Given below are volume per atom and lattice parameter c of 6 crystals of space group P-3m1, as calculated with revPBE+D3(BJ) using CP2K. Mean atomic masses are taken from the formulas, not from the calculations.

```
crystal   volume per atom (Å³)  c (Å)  mean atomic mass (u)
CaGe2Sn2                 25.13  6.433                  84.6
CuAuSb2                  20.75  5.253                 126.0
CaAl2Ge2                 20.55  6.972                  47.9
CuAuSn2                  20.34  5.251                 124.5
CaSi2Ge2                 20.00  6.286                  48.3
AlIn2N3                  11.16  7.816                  49.8
```

The largest lattice parameter c is found for AlIn2N3 (7.816 Å), the smallest for CuAuSn2 (5.251 Å). A tendency is seen: as the lattice parameter c rises, the mean atomic mass mostly falls. Against this trend, the mean atomic mass of CaGe2Sn2 (84.6 u) is higher than that of CaSi2Ge2 (48.3 u), even though the lattice parameter c of CaGe2Sn2 (6.433 Å) is larger than that of CaSi2Ge2 (6.286 Å).